Calculated values of the lattice parameter a and entropy at 298 K follow for 10 crystals with the half-Heusler structure that contain silicon. The method is PBEsol, and the program is Quantum ESPRESSO 7.5.

```
crystal,a (Å),entropy at 298 K (J/(K·mol of atoms))
NiSiGe,5.536,27.4
TaNiSi,5.609,29.3
PtIrSi,5.618,29.4
PdPtSi,5.664,31.1
HfNiSi,5.741,26.6
RuWSi,5.771,25.9
TiPtSi,5.837,26.1
HfPtSi,6.049,31.5
ZrPtSi,6.067,29.4
LiInSi,6.193,28.6
```

The highest entropy at 298 K belongs to HfPtSi (31.5 J/(K·mol of atoms)), the lowest entropy at 298 K to RuWSi (25.9 J/(K·mol of atoms)). In this table, the entropy at 298 K and the lattice parameter a show no clear relation. Averaged over the 5 crystals that contain platinum, the entropy at 298 K is 29.5 J/(K·mol of atoms). Averaged over the others, it is 27.6 J/(K·mol of atoms).